We calculated the band gap and volume per atom of 13 crystals that contain oxygen with LDA+U. The runs were done in SIESTA. The table below collects the results.

\begin{tabular}{lrrr}
\hline
crystal & structure & band gap (eV) & volume per atom (Å³) \\
\hline
CaMgC2O6 & R-3 & 4.9 & 10.189 \\
MgO & rock salt & 4.8 & 9.167 \\
TiZnO3 & R-3 & 3.3 & 10.066 \\
CaMnC2O6 & R-3 & 3.2 & 10.623 \\
Rb2NaTi2AgO6 & C2 & 2.6 & 14.469 \\
Sr2TiO4 & I4/mmm & 2.3 & 13.214 \\
TiO2 & P4\_2/mnm & 2.1 & 10.346 \\
Sr2TiPbO6 & I4/m & 1.7 & 12.970 \\
ZrGeSn2O8 & Cmm2 & 1.6 & 11.584 \\
WSiO5 & I4mm & 1.5 & 14.530 \\
MoO3 & Ama2 & 1.3 & 14.779 \\
Sr2NiPtO6 & P-3m1 & 1.1 & 12.443 \\
TiWO5 & I4mm & 0.7 & 17.247 \\
\hline
\end{tabular}

At 17.247 Å³, TiWO5 shows the largest volume per atom of the set. MgO shows the smallest, with 9.167 Å³. In most cases, the crystals with a larger volume per atom have a smaller band gap. An exception appears for Rb2NaTi2AgO6 and ZrGeSn2O8. Their volumes per atom are 14.469 Å³ and 11.584 Å³, so the volume per atom of Rb2NaTi2AgO6 is larger. Their band gaps are 2.6 eV and 1.6 eV, so the band gap of Rb2NaTi2AgO6 is larger. CaMgC2O6 and TiO2 nearly match in volume per atom (10.189 Å³ against 10.346 Å³). In band gap they differ clearly (4.9 eV against 2.1 eV).